## Distance to the site's neighbours, maximum gap near the Fermi level and change in volume per atom of point defects in crystals that contain gallium

Calculated distance to the site's neighbours, maximum gap near the Fermi level and change in volume per atom for 12 point defects in crystals that contain gallium. Method PBEsol, program VASP.

```
crystal	crystal structure	defect	mean distance to neighbours (Å)	max. gap near the Fermi level (eV)	change in volume (%)
GaAlN2	Pmn2_1	Ge-doped, cell of 32 atoms	1.914	2.719	1.14
Al2Ga3As5	Cm	C-doped, cell of 30 atoms	2.004	1.060	-4.30
GaInO3	R32	Zn-doped, cell of 40 atoms	2.137	1.606	-1.14
LuAlGa2O6	R3	Zn-doped, cell of 40 atoms	2.059	2.975	1.66
Ga2O3	C2/m	8.33% Hg	2.130	1.500	3.29
GaIn2P3	P3m1	Cd-doped, +0.5% biaxial strain in the (0001) plane, cell of 24 atoms	2.521	0.435	0.23
Al4GaInAs6	C222	Sb-doped, cell of 24 atoms	2.618	0.966	2.14
Al4GaAs5	Cm	25% Cd	2.614	0.886	3.41
AlGa2In3N6	Cm	16.7% C	2.071	0.423	1.49
Ga2InN3	P3m1	Ge-doped, cell of 24 atoms	1.886	0.803	-2.10
AlGaIn2P4	P-4m2	Cd-doped, cell of 32 atoms	2.518	1.096	1.11
GaHO2	Pnma	12.5% Pb	2.281	1.676	6.32
```

Of all entries, Zn-doped LuAlGa2O6 has the largest maximum gap near the Fermi level and AlGa2In3N6 with 16.7% C the smallest (2.975 eV and 0.423 eV). In this set, distance to the site's neighbours does not follow maximum gap near the Fermi level in any clear way. Crystals that contain indium: 6, mean maximum gap near the Fermi level 0.888 eV. All others: mean 1.803 eV.